Calculations with PET-OMAD-S in UPET 0.3.1 give the maximum zone-centre phonon frequency without LO shift, mean nearest-neighbour distance and minimum optical phonon frequency shown here. The set holds 12 crystals of three elements. The calculations do not give the mean atomic mass. It follows directly from the formula.

```
crystal	structure	mean atomic mass (u)	max. phonon at Γ, no LO shift (cm⁻¹)	mean nearest-neighbour distance (Å)	min. optical phonon at Γ (cm⁻¹)
AlB12C2	R-3m	12.0	1075.9	1.67	-176.4
Ti2SiC	Imm2	34.0	649.7	2.12	266.6
Ca3CdO4	Cmmm	37.1	456.7	2.36	105.3
MgWO4	P2/c	45.4	895.9	1.88	97.0
SrClF	half-Heusler	47.4	228.5	2.79	107.0
Ca3SbN	Pm-3m	51.2	324.8	2.60	116.1
Na2Mg3Te4	P-43m	69.9	272.4	2.87	51.0
LuTaO4	I4_1/amd	70.0	890.2	1.91	-64.6
AlNi2W	Heusler	82.1	302.7	2.53	139.1
Ag2SeBr6	Fm-3m	86.0	238.7	2.74	-88.2
CuSn4As3	P-6m2	95.4	229.8	2.70	-58.4
Nb3Zn4W3	Amm2	109.2	338.2	2.47	58.3
```

In most cases, the maximum zone-centre phonon frequency without LO shift is lower when the mean nearest-neighbour distance is larger. This is a tendency, not a law. Take Na2Mg3Te4 and CuSn4As3. Na2Mg3Te4 has the larger mean nearest-neighbour distance, 2.87 Å against 2.70 Å. But its maximum zone-centre phonon frequency without LO shift is higher, 272.4 cm⁻¹ against 229.8 cm⁻¹.

Look at the signs in this table. A negative frequency here stands for an imaginary one. Imaginary frequencies mean the structure is not stable in this form.